## Calculated electron affinity and band gap of films with (010) faces

Calculated values of the electron affinity and band gap are reported here for 9 films with (010) faces. All calculations used WC as implemented in Quantum ESPRESSO. The geometries were not optimised in these runs but taken from relaxations performed with PBEsol.

```
crystal          crystal structure                    film  electron affinity (eV)  band gap (eV)
TiO2(010)                   P2_1/c                   9.7 Å                   2.141          1.996
PbCO3(010)                       –   8 Å, O at the surface                   3.257          3.561
Pb3Se2C3O7(010)                  –  8 Å, Se at the surface                   3.383          1.728
In2IBr(010)                   Amm2                   9.3 Å                   3.647          1.350
SnS(010)                      Pnma                   8.0 Å                   4.066          1.068
PbTe(010)                        –  8 Å, Te at the surface                   4.183          0.545
Pb2TeSe(010)                     –  8 Å, Se at the surface                   4.358          0.490
Al2B3P5(010)                    Cm                   6.8 Å                   4.772          0.692
GaIn3N4(010)                    Cm                   8.6 Å                   4.868          0.573
```

Crystals with a larger electron affinity tend to have a smaller band gap. The tendency does not hold for Al2B3P5(010) compared with PbTe(010). Although the electron affinity of Al2B3P5(010) is larger, 4.772 eV as opposed to 4.183 eV, its band gap of 0.692 eV is larger than the 0.545 eV of PbTe(010).

The largest electron affinity in the table belongs to GaIn3N4(010) (4.868 eV). The smallest belongs to TiO2(010) (2.141 eV). A mean electron affinity of 2.927 eV is found for the 3 entries that contain oxygen, as against 4.316 eV for the others.